Crystals that contain selenium compared by maximum zone-centre phonon frequency without LO shift and Young's modulus

Using MACE 0.3.16 with MACE-MPA-0+D3(BJ), we computed the maximum zone-centre phonon frequency without LO shift and Young's modulus of 13 crystals that contain selenium. The table summarizes the results. The mean atomic mass column is taken from the formulas rather than computed.

| crystal | max. phonon at Γ, no LO shift (cm⁻¹) | Young's modulus (GPa) | mean atomic mass (u) |
|---|---|---|---|
| Al2SeS (P-6m2) | 437 | 56.3 | 41.25 |
| Bi3Sb3Te5Se4 (Cm) | 180 | 43.1 | 129.74 |
| ZrSn3Se8 (P-3m1) | 228 | 43.7 | 89.93 |
| As2Se2S (Cm) | 312 | 34.9 | 67.97 |
| Bi4TeSe4O (Cm) | 348 | 31.6 | 129.54 |
| MgZnSe2 (P3m1) | 289 | 49.7 | 61.91 |
| InSe (P6_3/mmc) | 222 | 36.9 | 96.90 |
| GaInTeSe (P-3m1) | 251 | 30.9 | 97.78 |
| ScSiSe3 (R-3) | 563 | 58.3 | 61.99 |
| P8TeSe11 (P1) | 292 | 26.3 | 62.20 |
| MgZnCd2Se4 (Cm) | 277 | 40.9 | 78.80 |
| Mo3SeS5 (Cm) | 470 | 114.8 | 58.57 |
| Sn3Se5S (Cm) | 275 | 43.2 | 87.01 |

On the whole, entries whose maximum zone-centre phonon frequency without LO shift is higher show a lower mean atomic mass. Bi4TeSe4O runs against this trend: its maximum zone-centre phonon frequency without LO shift is higher than that of MgZnCd2Se4 (348 cm⁻¹ against 277 cm⁻¹), yet its mean atomic mass, at 129.54 u, is higher than the 78.80 u of MgZnCd2Se4. Of all entries, ScSiSe3 has the highest maximum zone-centre phonon frequency without LO shift, at 563 cm⁻¹, and Bi3Sb3Te5Se4 the lowest, at 180 cm⁻¹.